## Band gap and ionisation energy across films with (110) faces

I ran SCAN calculations in GPAW 26.7.0 for 11 films with (110) faces, and the table collects the resulting band gap and ionisation energy. For the structures themselves, a relaxation with PBE was done first, and these calculations start from it.

| crystal | crystal structure | film | band gap (eV) | ionisation energy (eV) |
|---|---|---|---|---|
| BaPbCl4(110) | – | 10 Å, Pb at the surface | 3.9 | 7.17 |
| LiAgF2(110) | Pmn2_1 | 8.5 Å | 2.0 | 6.71 |
| CdS(110) | zinc blende | 10.5 Å | 1.9 | 6.24 |
| InP(110) | zinc blende | 10.5 Å | 1.3 | 5.42 |
| AlAs(110) | zinc blende | 18.2 Å | 1.3 | 5.59 |
| Si(110) | diamond | 13.6 Å, H-capped | 1.2 | 4.88 |
| BP(110) | zinc blende | 8.0 Å | 0.8 | 5.94 |
| InAs(110) | – | 13 Å, As at the surface | 0.7 | 5.05 |
| GaAs(110) | zinc blende | 6.1 Å | 0.5 | 5.23 |
| GaSb(110) | – | 11 Å, Sb at the surface | 0.5 | 4.65 |
| In3SbAs2(110) | – | 13 Å, Sb at the surface | 0.4 | 4.66 |

In most cases, a crystal whose band gap is larger also has an ionisation energy that is higher. The trend does not hold everywhere. InP(110) has a larger band gap than BP(110) (1.3 eV vs. 0.8 eV), and still its ionisation energy (5.42 eV) is lower than that of BP(110) (5.94 eV). Likewise, Si(110) has a larger band gap than GaAs(110) (1.2 eV and 0.5 eV), while the ionisation energy of Si(110), 4.88 eV, is lower than the 5.23 eV found for GaAs(110).